# Formation energy, density, mean nearest-neighbour distance and minimum optical phonon frequency across crystals of space group Imm2 that contain oxygen

For 12 crystals of space group Imm2 that contain oxygen, MACE-MPA-0 calculations in MACE yield the formation energy, density, mean nearest-neighbour distance and minimum optical phonon frequency shown in the table.

| crystal | formation energy (eV/atom) | density (g/cm³) | mean nearest-neighbour distance (Å) | min. optical phonon at Γ (cm⁻¹) |
|---|---|---|---|---|
| CaZn6O7 | −1.7465 | 4.933 | 2.0206 | 53.41 |
| Mg3CdSn2O8 | −2.1907 | 5.191 | 2.0777 | 110.11 |
| LaScAl2O6 | −3.3709 | 5.257 | 1.9773 | −116.95 |
| Zn4CdO5 | −1.4703 | 5.708 | 2.0240 | 58.76 |
| Sr2IrS2O2 | −1.5267 | 5.791 | 2.2790 | −72.05 |
| LuYSc2O6 | −3.6397 | 5.885 | 2.1159 | −100.75 |
| BaCaSn2O6 | −2.3263 | 6.117 | 2.1752 | −87.00 |
| LiLaRu2O6 | −1.8470 | 6.324 | 2.0551 | 75.76 |
| BaHfAl2O6 | −3.0686 | 6.839 | 2.0023 | −178.95 |
| HfTiNbO6 | −3.0184 | 7.367 | 2.1395 | −104.03 |
| SrCuPbO3 | −1.5851 | 7.372 | 2.1720 | −77.12 |
| Nb2Sn2Pb4O13 | −1.9664 | 7.722 | 2.0990 | −65.70 |

Mg3CdSn2O8 has the highest minimum optical phonon frequency in the table, at 110.11 cm⁻¹, and BaHfAl2O6 the lowest, at −178.95 cm⁻¹. Crystals with a higher formation energy mostly have a higher minimum optical phonon frequency as well. One exception is Sr2IrS2O2 compared with Mg3CdSn2O8. Its formation energy is higher (−1.5267 eV/atom against −2.1907 eV/atom), while its minimum optical phonon frequency is lower (−72.05 cm⁻¹ against 110.11 cm⁻¹). A negative frequency in the phonon table stands for an imaginary frequency. An imaginary mode means the structure is not stable in this form.